## Calculated net spin moments per atom of crystals of space group P3m1 that contain oxygen

Collected here are the net spin moments per atom of 8 crystals of space group P3m1 that contain oxygen, as obtained from PBE+U calculations in VASP 6.6.1. Unlike the other columns, the mean atomic mass is not calculated but follows directly from the formula.

```json
[
  {"crystal": "Ba6Mn5IrO18", "mean atomic mass (u)": 53, "net moment per atom (μB)": 0.652},
  {"crystal": "CdCu3O4", "mean atomic mass (u)": 46, "net moment per atom (μB)": 0.373},
  {"crystal": "GaCuO2", "mean atomic mass (u)": 41, "net moment per atom (μB)": 0.032},
  {"crystal": "Zn4CoO5", "mean atomic mass (u)": 40, "net moment per atom (μB)": 0.300},
  {"crystal": "LaCr3CuO8", "mean atomic mass (u)": 37, "net moment per atom (μB)": 0.462},
  {"crystal": "LiLuCr3O8", "mean atomic mass (u)": 36, "net moment per atom (μB)": 0.462},
  {"crystal": "MgCo4O5", "mean atomic mass (u)": 34, "net moment per atom (μB)": 0.000},
  {"crystal": "LiYCr3O8", "mean atomic mass (u)": 29, "net moment per atom (μB)": 0.462}
]
```

Judging from these values, mean atomic mass and net spin moment per atom are not related in any evident manner. Of all the entries, Ba6Mn5IrO18 reaches the largest net spin moment per atom and MgCo4O5 the smallest net spin moment per atom, at 0.652 μB and 0.000 μB respectively.